In this example, SIESTA and vdW-DF-cx were used to calculate the mean nearest-neighbour distance and minimum direct gap for 11 crystals that contain arsenic, and the results are collected in the table below. Only the mean atomic mass is not calculated here. It is simply derived from the formula of each crystal.

| crystal | mean nearest-neighbour distance (Å) | minimum direct gap (eV) | mean atomic mass (u) |
|---|---|---|---|
| NaLi2As (Heusler) | 2.806 | 1.5 | 27.95 |
| AlBAsN (P-6m2) | 1.897 | 0.7 | 31.68 |
| Al6AsP5 (R3) | 2.394 | 2.3 | 32.64 |
| B4SbAs2P (R3m) | 2.070 | 1.4 | 43.23 |
| Cu3AsS3 (R3c) | 2.267 | 1.1 | 51.68 |
| Zn2Si2As3P (C2) | 2.350 | 1.2 | 55.33 |
| Al5Sb3As2 (R3m) | 2.563 | 0.4 | 65.00 |
| Ag3AsS3 (R3c) | 2.394 | 1.3 | 70.67 |
| Al2InSbAs2 (P3m1) | 2.536 | 0.3 | 73.40 |
| BaCdAsF (P4/nmm) | 2.721 | 1.0 | 85.92 |
| GeBi2As2I2 (R-3m) | 2.996 | 0.2 | 127.75 |

As a general pattern, the mean atomic mass tends to be lower where the minimum direct gap is larger. Some crystals may not follow it. Exceptions do occur, such as Ag3AsS3 compared with AlBAsN. With 1.3 eV against 0.7 eV, Ag3AsS3 has the larger minimum direct gap, but its mean atomic mass (70.67 u) is higher than that of AlBAsN (31.68 u). A second exception appears when we compare BaCdAsF with Al5Sb3As2. Of the two, BaCdAsF has the larger minimum direct gap (1.0 eV against 0.4 eV), yet its mean atomic mass is higher than that of Al5Sb3As2 (85.92 u against 65.00 u). Looking down the column, Al6AsP5 has the largest minimum direct gap in the table (2.3 eV), while GeBi2As2I2 has the smallest (0.2 eV).